### Crystals that contain iodine: minimum direct gaps

Here are minimum direct gaps for 8 crystals that contain iodine. The calculations used revPBE and were carried out in GPAW. Before these calculations, all structures had been relaxed with PBEsol. The column of mean atomic mass comes from the chemical formula alone.

```
crystal,minimum direct gap (eV),mean atomic mass (u)
Cd2As3I (C2/c),1.2,96
TlBiI4 (Cmmm),1.0,153
LuCuAsI (P3m1),1.3,110
LuCuIN (P3m1),1.3,95
SnH5CI3N2 (Amm2),0.6,45
BaI2 (P-62m),3.0,130
LuCuSbI (P3m1),0.2,122
LuCuPI (P3m1),1.7,99
```

- No clear trend links mean atomic mass and minimum direct gap in these data.
- The minimum direct gap ranges from 0.2 eV for LuCuSbI to 3.0 eV for BaI2.
- In LuCuPI 1.7 eV, LuCuAsI 1.3 eV, LuCuSbI 0.2 eV, one element goes down its group of the periodic table. The minimum direct gap decreases steadily along the series.